### Point defects in crystals that contain sulfur: change in volume per atom and maximum gap near the Fermi level

The table below gives the change in volume per atom and maximum gap near the Fermi level for 15 point defects in crystals that contain sulfur. All numbers come from PBE calculations run in the unnamed code.

```
crystal      crystal structure                                                                 defect  change in volume (%)  max. gap near the Fermi level (eV)
CdHgS2                     R3m                                             Ga-doped, cell of 28 atoms                -0.688                               0.202
Ag2S                      Cmcm                                             Sb-doped, cell of 24 atoms                 2.947                               0.411
VS2O8                       R3                                              F-doped, cell of 33 atoms                 1.982                               1.365
SnPbTeS                    R3m                                                               14.3% Cl                 0.527                               0.398
MgS                  rock salt                                             Se-doped, cell of 54 atoms                 0.616                               2.685
AlInHgSe2S2                 C2                                             Ag-doped, cell of 35 atoms                -0.450                               1.048
Cd5Se2S3                    Cm                                                               16.7% Bi                 1.799                               0.211
SnS2                     Fd-3m                                             Sb-doped, cell of 24 atoms                 0.403                               0.343
Ga3InS6                     R3                                             Ge-doped, cell of 40 atoms                -0.434                               0.300
BaS                  rock salt                                                                12.5% N                -3.314                               1.214
Cu3TeS3Cl                   Cm  Se-doped, +0.5% biaxial strain in the (11-20) plane, cell of 32 atoms                 0.346                               0.577
In8TeSeS6                   Cm                                                               6.25% Sn                -3.139                               0.542
MgZn5S6                     Cm                                             Ga-doped, cell of 36 atoms                 1.278                               1.928
CuInS2                P6_3/mmc                                             Ni-doped, cell of 32 atoms                -0.213                               0.226
MnS                       R-3m                                             Br-doped, cell of 28 atoms                 1.101                               0.917
```

Knowing the change in volume per atom of a crystal in this table does not help much to guess its maximum gap near the Fermi level. The table spans values of the change in volume per atom from -3.314 % to 2.947 %. The top value is found for Sb-doped Ag2S. The bottom value is found for BaS with 12.5% N. The 4 crystals that contain indium have a mean change in volume per atom of -1.059 %. The other crystals have a mean change in volume per atom of 0.636 %.